# Calculated bulk modulus, mean nearest-neighbour distance and elastic constant C11 for crystals that contain cobalt

We calculated the bulk modulus, mean nearest-neighbour distance and elastic constant C11 of 10 crystals that contain cobalt with MACE-MPA-0, using MACE. The results are collected in the table.

<table>
<tr><th>crystal</th><th>bulk modulus (GPa)</th><th>mean nearest-neighbour distance (Å)</th><th>C11 (GPa)</th></tr>
<tr><td>MnCo2Sb (Heusler)</td><td>164.9</td><td>2.60</td><td>197.1</td></tr>
<tr><td>CoCuAu (P3m1)</td><td>144.3</td><td>2.59</td><td>232.3</td></tr>
<tr><td>Ta6Co7 (R-3m)</td><td>221.3</td><td>2.54</td><td>324.0</td></tr>
<tr><td>Al3CoCu3 (R3m)</td><td>114.5</td><td>2.53</td><td>168.6</td></tr>
<tr><td>FeCoNi2 (I-4m2)</td><td>192.6</td><td>2.51</td><td>254.3</td></tr>
<tr><td>Co3Rh (R-3m)</td><td>209.6</td><td>2.50</td><td>393.1</td></tr>
<tr><td>Co8RhRu (P3m1)</td><td>208.8</td><td>2.50</td><td>366.8</td></tr>
<tr><td>FeCo2Ni3 (P4mm)</td><td>195.2</td><td>2.48</td><td>347.5</td></tr>
<tr><td>Al4CoRh (P4/mmm)</td><td>132.6</td><td>2.47</td><td>249.9</td></tr>
<tr><td>Y2MnCoO6 (P-6m2)</td><td>144.7</td><td>2.00</td><td>180.3</td></tr>
</table>

Of the crystals in the table, Ta6Co7 had the highest bulk modulus (221.3 GPa) and Al3CoCu3 the lowest bulk modulus (114.5 GPa). Crystals with a higher bulk modulus mostly had a higher elastic constant C11 as well, though not in every case. The trend did not hold for MnCo2Sb and Al4CoRh: MnCo2Sb had the higher bulk modulus (164.9 GPa, against 132.6 GPa for Al4CoRh), but its elastic constant C11, 197.1 GPa, was lower than that of Al4CoRh, 249.9 GPa.